The table below lists the minimum direct gap, density and volume per atom of 10 crystals of space group Pm. All values were calculated with PBE in VASP 6.6.1.

| crystal | minimum direct gap (eV) | density (g/cm³) | volume per atom (Å³) |
|---|---|---|---|
| Li2H2NCl | 3.0 | 1.710 | 10.6 |
| YAlB2N4 | 1.2 | 3.792 | 10.6 |
| Ga2InBN4 | 1.2 | 6.048 | 11.0 |
| Si2PbN4 | 0.8 | 6.014 | 12.6 |
| ZrSiC2 | 0.6 | 4.687 | 12.7 |
| Mg3Zn4CdS8 | 2.2 | 3.321 | 22.0 |
| ZnSn5Se5S | 1.0 | 5.118 | 29.4 |
| Mg4Te2SeS | 1.5 | 3.272 | 29.4 |
| Sb2Te2Se | 0.3 | 5.880 | 32.6 |
| Bi2Sb2Te5Se | 0.5 | 6.589 | 34.7 |

In most cases, a higher density goes together with a smaller minimum direct gap. The trend does not hold for Ga2InBN4 and ZrSiC2. Although Ga2InBN4 has the higher density of the two (6.048 g/cm³ against 4.687 g/cm³), its minimum direct gap is larger than that of ZrSiC2 (1.2 eV against 0.6 eV). The highest density in the table belongs to Bi2Sb2Te5Se, with 6.589 g/cm³, and the lowest density to Li2H2NCl, with 1.710 g/cm³.